# Crystals that contain gallium: band gaps

The table below lists band gaps for 7 crystals that contain gallium. These are calculated values, obtained with AK13 using VASP 6.6.1. For the structures themselves, a relaxation with r2SCAN was done first, and these calculations start from it. The average atomic mass is just a consequence of the composition, so it is not an output of the calculations.

```
crystal     structure  band gap (eV)  mean atomic mass (u)
Ga3B2Sb5          R3m           0.00                 83.96
GaIn3N4            Cm           0.72                 58.78
AlGa3Sb4         P3m1           0.74                 90.40
Ga3AlAs4         P3m1           1.52                 66.98
AlGa2As2P        Imm2           2.25                 57.87
Ga2S3              Cc           3.05                 47.13
SrGa2Ge2O8        P-3           4.81                 38.49
```

At the top end of the band gap column sits SrGa2Ge2O8 with 4.81 eV. At the bottom end sits Ga3B2Sb5 with 0.00 eV. Crystals with a higher mean atomic mass tend to have a smaller band gap, though this is a tendency rather than a strict rule. AlGa3Sb4 and Ga3B2Sb5 are a case where the trend breaks. Although AlGa3Sb4 has the higher mean atomic mass, at 90.40 u versus 83.96 u, its band gap is larger, at 0.74 eV versus 0.00 eV.